The densities of states near the Fermi level of crystals that contain germanium

Using MS2 in VASP, we calculated the densities of states near the Fermi level of 10 crystals that contain germanium, and the results are collected in the table below. The structures used here come from an earlier relaxation with PBEsol, a different method from the one used for the values. The mean atomic mass needs no calculation of this kind, as it follows from the formula alone.

| crystal | mean atomic mass (u) | DOS within 0.2 eV of the Fermi level (states/eV per atom) |
|---|---|---|
| NiGe3S4 (Pmmm) | 51 | 0.25 |
| CaNi2Ge2 (I4/mmm) | 61 | 0.60 |
| CaGe2 (P6_3mc) | 62 | 0.10 |
| Cs2Zn3GeAs4 (C222) | 83 | 0.10 |
| Ta2NbSi3Ge3 (C2) | 84 | 0.36 |
| LaGe2 (P6/mmm) | 95 | 0.66 |
| LaPd2Ge2 (I4/mmm) | 99 | 0.53 |
| LaGaPt2Ge (Pmm2) | 134 | 0.54 |
| Pt6Si2Ge (P-6) | 144 | 0.20 |
| GePb4C (Cm) | 152 | 0.34 |

Among the 3 crystals that contain lanthanum, the mean density of states near the Fermi level comes to 0.58 states/eV per atom, whereas the other crystals average 0.28 states/eV per atom. Knowing the density of states near the Fermi level of a crystal in this table tells one little about its mean atomic mass.

Calculations of this type do not settle whether every crystal listed here can be made, and some of them are purely hypothetical.